The electron affinity, minimum direct gap and ionisation energy of 11 films that contain chlorine were calculated with HSE06, using VASP, and are collected in the table. Geometries were taken from a prior relaxation with PBEsol.

\begin{tabular}{lrrrrr}
\hline
crystal & crystal structure & film & electron affinity (eV) & minimum direct gap (eV) & ionisation energy (eV) \\
\hline
KAuCl2(001) & – & 12 Å, Au at the surface & 5.495 & 2.8 & 7.549 \\
SiGe3Cl(010) & – & 13 Å, H-capped, Cl at the surface & 5.263 & 1.0 & 6.229 \\
Cs2SnBrCl5(100) & I4mm & 14.8 Å & 4.284 & 3.6 & 7.929 \\
Cd2PCl(11-20) & P3m1 & 8.6 Å & 4.026 & 1.7 & 5.728 \\
Cd2AsCl(11-20) & R3m & 8.8 Å & 3.998 & 1.6 & 5.569 \\
Cu5Br2Cl3(110) & – & 9 Å, Br at the surface & 3.674 & 2.6 & 6.235 \\
InAgCl2(001) & – & 9 Å, Ag at the surface & 3.528 & 3.0 & 6.489 \\
Cu2AgCl3(100) & I-4m2 & 5.7 Å & 3.512 & 2.7 & 6.218 \\
Mg2AsCl(11-20) & R3m & 4.4 Å & 3.420 & 2.6 & 5.802 \\
LiAgCl2(11-20) & R3m & 4.0 Å & 2.541 & 4.8 & 7.298 \\
LiCuBrCl(11-20) & P3m1 & 7.8 Å & 2.392 & 4.1 & 6.509 \\
\hline
\end{tabular}

A larger minimum direct gap generally goes with a higher ionisation energy in this set. The tendency does not hold for Cd2PCl(11-20) relative to SiGe3Cl(010): with 1.7 eV against 1.0 eV, Cd2PCl(11-20) has the larger minimum direct gap, but its ionisation energy of 5.728 eV is lower than that of SiGe3Cl(010), 6.229 eV. With 4.8 eV, LiAgCl2(11-20) shows the largest minimum direct gap of the crystals listed, whereas SiGe3Cl(010) shows the smallest minimum direct gap, 1.0 eV. Averaged over the 3 crystals that contain silver, the minimum direct gap is 3.5 eV. For the remaining crystals, the mean is 2.5 eV.